**Table of crystals that contain platinum: elastic constant C13 and mean nearest-neighbour distance**

Below, the elastic constant C13 and mean nearest-neighbour distance of 8 crystals that contain platinum are shown. These values were obtained from r2SCAN calculations in the unnamed plane-wave code.

```
crystal    structure  C13 (GPa)  mean nearest-neighbour distance (Å)
PtSe        P4_2/mmc        107                                2.440
TiPtRuSi2      I-4m2        129                                2.450
Ti3Co4Pt        R-3m        140                                2.407
Al5Co4Pt      P4/mmm        146                                2.472
ZrPt8         I4/mmm        213                                2.795
PtRhRu2       I4/mmm        218                                2.685
Ta2PtW        P4/mmm        228                                2.792
TaPt4           I4/m        231                                2.772
```

When the crystals are compared, a higher elastic constant C13 is usually matched by a larger mean nearest-neighbour distance. TaPt4 is an exception. Its elastic constant C13 is higher than that of ZrPt8 (231 GPa against 213 GPa). Yet its mean nearest-neighbour distance, 2.772 Å, is smaller than that of ZrPt8, 2.795 Å. The elastic constant C13 ranges from 107 GPa for PtSe to 231 GPa for TaPt4.